# Crystals that contain mercury: calculated longitudinal speed of sound and Young's modulus

We report the longitudinal speed of sound and Young's modulus of 10 crystals that contain mercury, calculated at the PET-OMat-S+D3(BJ) level with UPET 0.3.1. Unlike the other columns, the mean atomic mass follows from the composition.

| crystal | structure | longitudinal speed of sound (km/s) | mean atomic mass (u) | Young's modulus (GPa) |
|---|---|---|---|---|
| Cd4HgTe3Se2 | Imm2 | 3.107 | 119.10 | 34 |
| CdHg3Te3Se | Cm | 2.734 | 146.99 | 31 |
| ZnBeCdHgS4 | Cm | 4.327 | 64.45 | 61 |
| Mg5Cd6HgTe6S6 | P31m | 3.597 | 81.44 | 34 |
| ZnCd8Hg3Se10S2 | P1 | 3.415 | 100.84 | 40 |
| KHgSb | P6_3/mmc | 2.766 | 120.48 | 38 |
| Cd2HgTe3 | I-4m2 | 2.829 | 134.70 | 28 |
| Lu2HgS4 | spinel | 3.936 | 96.97 | 67 |
| Mn3HgSeS3 | Pm | 3.967 | 67.57 | 40 |
| Cu2HgSiTe4 | Aem2 | 3.485 | 108.27 | 51 |

The longitudinal speed of sound is highest for ZnBeCdHgS4 (4.327 km/s) and lowest for CdHg3Te3Se (2.734 km/s). The longitudinal speed of sound and the mean atomic mass broadly move in opposite directions: where the longitudinal speed of sound is higher, the mean atomic mass is mostly lower.

The trend does not hold for Cd2HgTe3 and KHgSb. Although Cd2HgTe3 has the higher longitudinal speed of sound (2.829 km/s versus 2.766 km/s), its mean atomic mass of 134.70 u is higher than the 120.48 u of KHgSb. The mean longitudinal speed of sound comes to 3.848 km/s across the 5 crystals that contain sulfur, and to 2.984 km/s across the others.